### Crystals of space group Pm that contain silver, with bulk modulus and volume per atom

The table lists bulk modulus and volume per atom for 16 crystals of space group Pm that contain silver. All values were calculated with PET-OMAD-S in UPET.

| crystal | bulk modulus (GPa) | volume per atom (Å³) |
|---|---|---|
| Mg5Zn5Ag2 | 56 | 17.5 |
| Ag6AsPTe8 | 41 | 29.9 |
| Ag3AuHg4Te4I4 | 18 | 33.2 |
| Al2Cu3Ag3 | 122 | 14.1 |
| Cu3Ag3Sn2 | 103 | 16.0 |
| Cu5AgSn2 | 109 | 14.6 |
| Ag6AsPS8 | 52 | 21.2 |
| Cu2AgSn | 105 | 15.3 |
| Cu2AgAuPd2Sn2 | 116 | 16.0 |
| AgAu3Hg4Te4I4 | 26 | 32.9 |
| In3AgSbAsSe2 | 48 | 29.3 |
| AlCu2Ag | 125 | 13.6 |
| Mg5Zn5AgAu | 56 | 17.6 |
| In3Ag3SnSb | 58 | 22.8 |
| InCuAgSn | 68 | 19.5 |
| Ag3Ir3W4Mo2 | 268 | 15.1 |

A larger volume per atom mostly goes with a lower bulk modulus here. The trend is not followed by InCuAgSn and Mg5Zn5Ag2. The volume per atom of InCuAgSn is larger (19.5 Å³, against 17.5 Å³ for Mg5Zn5Ag2), while the bulk modulus of InCuAgSn, at 68 GPa, is higher than the 56 GPa of Mg5Zn5Ag2. A close match in volume per atom is found for Cu2AgSn and Ag3Ir3W4Mo2, at 15.3 Å³ and 15.1 Å³. In bulk modulus they are clearly apart, at 105 GPa and 268 GPa.